We use the unnamed code to calculate, with PBE0, the band gaps of 14 crystals that contain gallium. The table collects the results. PBE supplies the relaxed structures on which these calculations rest. We obtain the mean atomic mass from the formula alone, not from the calculations.

\begin{tabular}{lrr}
\hline
crystal & band gap (eV) & mean atomic mass (u) \\
\hline
Ga3InSb4 (R3m) & 0.6 & 101.4 \\
Ga3InO6 (R3) & 4.2 & 42.0 \\
Ga2In2Sb3P (R3m) & 0.5 & 95.7 \\
ScGa3O6 (R3) & 5.5 & 35.0 \\
ScGaN2 (R-3m) & 2.6 & 35.7 \\
ScAl3Ga2N6 (C2/m) & 4.9 & 29.1 \\
LuGaO3 (R3c) & 5.5 & 58.5 \\
Lu2AlGaO6 (R3) & 6.6 & 54.3 \\
Ga3As2P (I-4m2) & 2.1 & 65.0 \\
Al2Ga2SbAs3 (R3m) & 1.1 & 67.5 \\
GaCuTe2 (I-42d) & 1.7 & 97.1 \\
AlGaO3 (R32) & 6.3 & 28.9 \\
GaInO3 (R-3) & 3.7 & 46.5 \\
Sc3GaN4 (P4/mmm) & 2.0 & 32.6 \\
\hline
\end{tabular}

Where the mean atomic mass is higher, the band gap tends to be smaller. The tendency fails for LuGaO3 against Sc3GaN4: the mean atomic mass of LuGaO3 is higher (58.5 u versus 32.6 u), and still its band gap is larger (5.5 eV versus 2.0 eV). Splitting the table, we find a mean band gap of 0.7 eV among the 3 crystals that contain antimony and 4.1 eV among the remaining ones. Such calculations say nothing about whether each crystal can be made. Some of the crystals listed exist only on paper.